## Formation energy and density of states near the Fermi level of crystals of space group Amm2: calculated values

Calculated values of the formation energy and density of states near the Fermi level are reported here for 13 crystals of space group Amm2. All calculations were carried out in GPAW at the PBEsol level.

```
crystal	formation energy (eV/atom)	DOS within 0.2 eV of the Fermi level (states/eV per atom)
FeCoNi	0.033	0.938
BaCdSn2	-0.288	0.440
Ti2TaPd3Ge3	-0.648	0.506
Ni2CuSn	-0.164	0.614
SiPbH8	0.269	0.144
TiTaNb2Ru4	-0.350	0.936
PdPt5Ge3	-0.422	0.213
Co3Ir3W2	-0.220	0.692
Cu2Ag3AuSn2	-0.011	0.270
Pt3Ru7	0.041	1.026
TiNbPb2O6	-2.221	0.277
CoPd5Ge3	-0.481	0.500
MnCrC2	0.307	0.470
```

The density of states near the Fermi level ranges from 0.144 states/eV per atom for SiPbH8 to 1.026 states/eV per atom for Pt3Ru7. The values show no evident connection between the formation energy and the density of states near the Fermi level. Some of these crystals exist only on paper, and calculations of this kind do not show whether all of them can be made.